**Crystals of space group P6/mmm: density of states near the Fermi level and Fermi velocity**

Calculated values of the density of states near the Fermi level and Fermi velocity follow for 11 crystals of space group P6/mmm. The method is PBE, and the program is CP2K. The geometries come from an earlier relaxation with PBEsol. Mean atomic masses are obtained from the formulas, independently of any calculation.

| crystal | DOS within 0.2 eV of the Fermi level (states/eV per atom) | mean atomic mass (u) | mean Fermi velocity (×10⁵ m/s) |
|---|---|---|---|
| TiP2 | 0.78 | 37 | 5.17 |
| CrB2 | 0.77 | 25 | 2.83 |
| CrAl2 | 0.70 | 35 | 2.58 |
| CaZn2 | 0.66 | 57 | 6.27 |
| MoB2 | 0.49 | 39 | 6.58 |
| YGa2 | 0.40 | 76 | 6.50 |
| VB2 | 0.39 | 24 | 5.06 |
| NbB2 | 0.34 | 38 | 8.34 |
| TaB2 | 0.33 | 68 | 8.75 |
| YB2 | 0.32 | 37 | 6.13 |
| TiC2 | 0.31 | 24 | 5.21 |

Crystals with a higher Fermi velocity mostly have a higher mean atomic mass as well. An exception: TiC2, with a higher Fermi velocity than CrAl2 (5.21 ×10⁵ m/s against 2.58 ×10⁵ m/s), has a mean atomic mass of 24 u, which is lower than the 35 u of CrAl2.